## Minimum direct gap, volume per atom and minimum optical phonon frequency in crystals that contain germanium

Unnamed-code calculations with PBE provided the minimum direct gap, volume per atom and minimum optical phonon frequency of the 9 crystals that contain germanium in the table.

```json
[
  {"crystal": "Si2GeN4", "structure": "Pm", "minimum direct gap (eV)": 3.60, "volume per atom (Å³)": 11.3, "min. optical phonon at Γ (cm⁻¹)": 134.96},
  {"crystal": "MgGeN2", "structure": "Pna2_1", "minimum direct gap (eV)": 2.61, "volume per atom (Å³)": 12.1, "min. optical phonon at Γ (cm⁻¹)": 159.55},
  {"crystal": "Ti2CdGeO6", "structure": "R3", "minimum direct gap (eV)": 1.85, "volume per atom (Å³)": 12.5, "min. optical phonon at Γ (cm⁻¹)": 109.10},
  {"crystal": "HfTiGe2O6", "structure": "P4/mmm", "minimum direct gap (eV)": 1.53, "volume per atom (Å³)": 12.9, "min. optical phonon at Γ (cm⁻¹)": -245.58},
  {"crystal": "Si2Ge", "structure": "I-4m2", "minimum direct gap (eV)": 0.61, "volume per atom (Å³)": 21.4, "min. optical phonon at Γ (cm⁻¹)": 97.42},
  {"crystal": "Si3Ge5", "structure": "P3m1", "minimum direct gap (eV)": 0.34, "volume per atom (Å³)": 22.4, "min. optical phonon at Γ (cm⁻¹)": 56.41},
  {"crystal": "SiGe2", "structure": "P-3m1", "minimum direct gap (eV)": 0.53, "volume per atom (Å³)": 22.6, "min. optical phonon at Γ (cm⁻¹)": 63.91},
  {"crystal": "Si7Ge4Sn", "structure": "Cm", "minimum direct gap (eV)": 0.29, "volume per atom (Å³)": 22.6, "min. optical phonon at Γ (cm⁻¹)": 43.57},
  {"crystal": "CaHgGeSe3", "structure": "P-6", "minimum direct gap (eV)": 1.37, "volume per atom (Å³)": 32.6, "min. optical phonon at Γ (cm⁻¹)": 30.47}
]
```

The volume per atom ranges from 11.3 Å³ for Si2GeN4 to 32.6 Å³ for CaHgGeSe3. In general, the volume per atom is smaller where the minimum direct gap is larger. Contrary to this tendency, the volume per atom of CaHgGeSe3 (32.6 Å³) is larger than that of Si3Ge5 (22.4 Å³), even though the minimum direct gap of CaHgGeSe3 (1.37 eV) is larger than that of Si3Ge5 (0.34 eV). The phonon frequencies in the table include negative values, which stand for imaginary frequencies. The structure is accordingly not stable in this form.